Work function and density of states near the Fermi level calculated for films with (10-10) faces

The following table gathers 7 films with (10-10) faces. For each of them, the work function and density of states near the Fermi level were obtained by calculation with r2SCAN in VASP. The geometry of each crystal comes from an earlier relaxation with PBEsol, which is a different method from the one used here.

| crystal | crystal structure | film | work function (eV) | DOS within 0.2 eV of the Fermi level (states/eV per atom) |
|---|---|---|---|---|
| Zr3AsN2(10-10) | – | 8 Å, As at the surface | 4.9 | 0.4 |
| TiN(10-10) | NiAs type | 7.6 Å | 3.4 | 0.3 |
| WMo2(10-10) | CdI2 type | 15.4 Å | 4.1 | 0.6 |
| ZrHf2CN2(10-10) | P-3m1 | 11.2 Å | 3.8 | 0.2 |
| ZrRuP(10-10) | P-62m | 11.1 Å | 3.5 | 0.6 |
| Hf2TaC3(10-10) | P-3m1 | 5.6 Å | 3.7 | 0.3 |
| Cu(10-10) | hcp | 13.1 Å | 4.7 | 0.3 |

The work function and the density of states near the Fermi level do not appear to be related in any clear way for these crystals. The largest work function in the table belongs to Zr3AsN2(10-10) (4.9 eV), the smallest to TiN(10-10) (3.4 eV).